The elastic constant C12, static permittivity, maximum zone-centre phonon frequency without LO shift and longitudinal speed of sound given here for 8 crystals that contain beryllium are computed values. They come from PBE calculations carried out with VASP 6.6.1.

\begin{tabular}{lrrrrr}
\hline
crystal & structure & C12 (GPa) & static relative permittivity & max. phonon at Γ, no LO shift (cm⁻¹) & longitudinal speed of sound (km/s) \\
\hline
LiBeAs & P4/nmm & 6 & 16.18 & 554.3 & 5.372 \\
LiBeP & P4/nmm & 8 & 15.23 & 619.2 & 7.766 \\
BeTe & zinc blende & 37 & 8.56 & 455.1 & 4.703 \\
Zn2Be2SeS3 & P3m1 & 49 & 8.91 & 589.8 & 5.817 \\
LiBeAs & P6\_3/mmc & 49 & 23.06 & 605.6 & 5.479 \\
Zn6BeCdS8 & P-42m & 55 & 9.45 & 498.1 & 5.314 \\
BeS & zinc blende & 61 & 7.33 & 557.1 & 8.775 \\
BaBe3O4 & P-62c & 90 & 8.48 & 915.1 & 7.398 \\
\hline
\end{tabular}

Sorting by longitudinal speed of sound roughly sorts the crystals by maximum zone-centre phonon frequency without LO shift as well. Where the longitudinal speed of sound is higher, the maximum zone-centre phonon frequency without LO shift is usually higher. BeS and LiBeAs (P6_3/mmc) run against this trend. BeS has the higher longitudinal speed of sound (8.775 km/s against 5.479 km/s). Yet its maximum zone-centre phonon frequency without LO shift is lower, at 557.1 cm⁻¹ against 605.6 cm⁻¹.